This entry collects the elastic constant C44 and Grüneisen parameter of 12 crystals that contain zinc. The values are results of PET-OMAD-S calculations performed with UPET 0.3.1.

```
crystal                    C44 (GPa)  Grüneisen parameter at 300 K
BaZnAsF (P4/nmm)                  33                           1.5
MgZnSe2 (P3m1)                    14                           0.5
ZnAlGaSe4 (I-4)                   36                           0.8
MgZn2Te3 (I-4m2)                  23                           0.9
ZnS (wurtzite)                    30                           1.0
ZnSnSb2 (I-42d)                   27                           0.4
MgZnAg2 (Heusler)                 56                           2.5
ZnCd2HgTe4 (P-4m2)                22                           0.5
Zn2SeS (P3m1)                     26                           0.8
CdZnS2 (R3m)                      21                           0.6
RbZnF3 (cubic perovskite)         38                           1.6
MgZn2Se2S (I-4m2)                 27                           0.7
```

As a rule, the elastic constant C44 and the Grüneisen parameter rise together in this table, although individual crystals may depart from this. The tendency does not hold for ZnSnSb2 and CdZnS2. With an elastic constant C44 of 27 GPa, ZnSnSb2 lies above CdZnS2 at 21 GPa, yet the Grüneisen parameter of ZnSnSb2 is smaller, with 0.4 against 0.6. A further exception is found in MgZn2Se2S and MgZn2Te3: MgZn2Se2S has the higher elastic constant C44 (27 GPa against 23 GPa), yet its Grüneisen parameter (0.7) is smaller than that of MgZn2Te3 (0.9). The largest Grüneisen parameter in the table belongs to MgZnAg2 (2.5). The smallest is that of ZnSnSb2 (0.4).